## Table: distance to the site's neighbours and change in volume per atom, point defects in crystals that contain nickel

Calculated distance to the site's neighbours and change in volume per atom for 16 point defects in crystals that contain nickel (MACE-MPA-0, MACE 0.3.16).

```
crystal,crystal structure,defect,mean distance to neighbours (Å),change in volume (%)
Ni9Sn2Sb,P4/mmm,"Pt-doped, cell of 48 atoms",2.6897,0.972
Ni4W,I4/m,"Au-doped, cell of 30 atoms",2.6399,2.188
Co5Ni4,I4/mmm,"Au-doped, cell of 27 atoms",2.5727,2.656
ZnNi3,Cu3Au type,25% Cu,2.5157,-0.832
NiS,R3m,6.67% Cu,2.4263,0.623
NiPd,C2/m,12.5% Ag,2.7140,3.292
NiSi,P2_13,25% Bi,2.7658,22.443
NiPd2Pt5Si8,Pm,12.5% Ga,2.6255,0.994
ThNi2B2C,I4/mmm,"Cu-doped, cell of 30 atoms",2.1780,0.514
NiPtSi2,Pmc2_1,25% Cu,2.5887,1.067
ScNi2,cubic Laves,"Cu-doped, cell of 24 atoms",2.4470,0.521
FeNi3,Cu3Au type,25% Zn,2.5290,0.464
Ni3Pb2S2,R-3m,25% P,2.2120,0.646
Ni2SeS,P-6m2,"B-doped, cell of 36 atoms",2.0299,-1.718
MnNi6O8,Fm-3m,6.25% N,2.0583,0.418
Fe3Co2Ni7,Pmm2,7.14% Pt,2.5703,2.228
```

NiSi with 25% Bi has the largest change in volume per atom, at 22.443 %. B-doped Ni2SeS has the smallest, at -1.718 %. On the whole, crystals with a larger change in volume per atom also have a larger distance to the site's neighbours, though not without exception. Au-doped Co5Ni4 goes against this: its change in volume per atom is larger than that of Pt-doped Ni9Sn2Sb (2.656 % against 0.972 %), yet its distance to the site's neighbours of 2.5727 Å is smaller than the 2.6897 Å of Pt-doped Ni9Sn2Sb. Averaged over the 3 crystals that contain silicon, the change in volume per atom is 8.168 %. The remaining crystals average 0.921 %.